# Crystals that contain nitrogen and their minimum direct gap, formation energy, effective electron mass and volume per atom

We calculated the minimum direct gap, formation energy, effective electron mass and volume per atom of 9 crystals that contain nitrogen with PBE+D3(BJ), using the unnamed plane-wave code, and the results are collected in the table.

| crystal | minimum direct gap (eV) | formation energy (eV/atom) | electron mass (mₑ) | volume per atom (Å³) |
|---|---|---|---|---|
| Al2GaBN4 (P-6m2) | 1.8 | -0.344 | 0.29 | 12.02 |
| Ga3AlN4 (Imm2) | 1.8 | -0.352 | 0.18 | 13.07 |
| YGaN2 (P-4m2) | 1.8 | -0.853 | 0.22 | 14.62 |
| GaB3P2N2 (Imm2) | 1.7 | -0.041 | 0.54 | 14.23 |
| AlB3P2N2 (Imm2) | 1.7 | -0.209 | 0.55 | 14.04 |
| ZrPbN2 (P3m1) | 1.0 | -0.558 | 0.38 | 19.56 |
| Al2B2AsN3 (Pmm2) | 0.9 | -0.350 | 0.31 | 13.30 |
| GaB3AsN3 (Pmm2) | 0.9 | -0.153 | 0.57 | 12.14 |
| AlB3AsN3 (Pmm2) | 0.9 | -0.334 | 0.55 | 11.67 |

The largest effective electron mass in the table belongs to GaB3AsN3, at 0.57 mₑ, and the smallest to Ga3AlN4, at 0.18 mₑ. On the whole, crystals with a higher formation energy also have a larger effective electron mass, though the pattern is not without exceptions. One exception is Al2GaBN4 compared with ZrPbN2. Although the formation energy of Al2GaBN4 is higher, at -0.344 eV/atom against -0.558 eV/atom, its effective electron mass of 0.29 mₑ is smaller than the 0.38 mₑ of ZrPbN2. Among the crystals, 6 contain boron. Their mean effective electron mass is 0.47 mₑ, whereas that of the others is 0.26 mₑ.